# Maximum atomic spin moment and maximum gap near the Fermi level calculated for point defects in crystals that contain titanium

Calculations with r2SCAN, run in VASP, gave the maximum atomic spin moment and maximum gap near the Fermi level of 12 point defects in crystals that contain titanium, which are listed in the table. Structural relaxation had been carried out earlier with PBEsol, and the relaxed structures were used as given.

| crystal | crystal structure | defect | max. spin moment of an atom (μB) | max. gap near the Fermi level (eV) |
|---|---|---|---|---|
| TiWO5 | Cc | Nb-doped, cell of 28 atoms | 0.265 | 2.201 |
| RbKTiCl6 | F-43m | Rb interstitial, cell of 37 atoms | 0.264 | 2.371 |
| TiGeO4 | I4_1/a | Ge vacancy, cell of 23 atoms | 0.676 | 1.508 |
| ZrTiPb2O6 | Amm2 | 16.7% N | 0.550 | 1.680 |
| TiSi3O8 | C2/m | H interstitial, cell of 37 atoms | 0.370 | 2.363 |
| TiO2 | Fd-3m | Cl-doped, cell of 24 atoms | 0.322 | 3.706 |
| TiRuTe | half-Heusler | Ru-on-Te antisite, cell of 24 atoms | 1.159 | 0.219 |
| ZrTi2Pb3O9 | Pm | Nb-doped, cell of 30 atoms | 0.273 | 2.255 |
| ZrTiSi2O8 | Pm | 6.25% N | 0.577 | 2.133 |
| ZrTiO4 | Cm | 16.7% V | 0.953 | 1.674 |
| ZrHfTiGeO8 | I-4 | F interstitial, cell of 25 atoms | 0.234 | 3.022 |
| TiSnO4 | Cmmm | V-doped, cell of 24 atoms | 0.982 | 0.860 |

The maximum atomic spin moment ranged from 0.234 μB for the F interstitial in ZrHfTiGeO8 to 1.159 μB for the Ru-on-Te antisite in TiRuTe, so these two crystals had the smallest and the largest maximum atomic spin moment in the set. The maximum gap near the Fermi level and the maximum atomic spin moment mostly ran in opposite directions: crystals with a larger maximum gap near the Fermi level generally showed a smaller maximum atomic spin moment.

Against this tendency, the H interstitial in TiSi3O8 had a larger maximum gap near the Fermi level than Nb-doped TiWO5 (2.363 eV against 2.201 eV) but a maximum atomic spin moment that was larger (0.370 μB against 0.265 μB). ZrTiPb2O6 with 16.7% N and ZrTiO4 with 16.7% V had nearly the same maximum gap near the Fermi level (1.680 eV and 1.674 eV) but a clearly different maximum atomic spin moment: 0.550 μB against 0.953 μB.